Here are 12 crystals of space group P3m1 with their lattice parameter a, minimum optical phonon frequency, transverse speed of sound and density, calculated with LDA using VASP 6.6.1.

\begin{tabular}{lrrrr}
\hline
crystal & a (Å) & min. optical phonon at Γ (cm⁻¹) & transverse speed of sound (km/s) & density (g/cm³) \\
\hline
CdHgTeSe & 4.42 & 24 & 1.41 & 7.054 \\
Cd2TeSe & 4.40 & 29 & 1.59 & 5.935 \\
Al2BiAs & 4.21 & 30 & 2.27 & 5.269 \\
Si7PbC8 & 3.14 & 60 & 5.80 & 4.697 \\
ZnCdO2 & 3.33 & 61 & 1.95 & 6.484 \\
LuInN2 & 3.62 & 93 & 2.18 & 8.574 \\
LaLuO3 & 3.71 & 104 & 2.04 & 8.758 \\
YInN2 & 3.69 & 107 & 2.36 & 5.980 \\
GaInN2 & 3.32 & 108 & 3.34 & 6.754 \\
YGaN2 & 3.48 & 119 & 2.64 & 5.439 \\
MgZnO2 & 3.23 & 134 & 3.19 & 4.405 \\
YScAlN3 & 3.16 & 150 & 5.06 & 5.102 \\
\hline
\end{tabular}

In terms of transverse speed of sound, the range runs from 1.41 km/s for CdHgTeSe up to 5.80 km/s for Si7PbC8. Crystals with a higher transverse speed of sound mostly have a smaller lattice parameter a, though not in every case. Al2BiAs doesn't follow this. Its transverse speed of sound is higher than that of ZnCdO2 (2.27 km/s against 1.95 km/s), yet its lattice parameter a, 4.21 Å, is larger than the 3.33 Å of ZnCdO2. Taking the 3 crystals that contain cadmium, the mean transverse speed of sound is 1.65 km/s, against 3.21 km/s for the rest.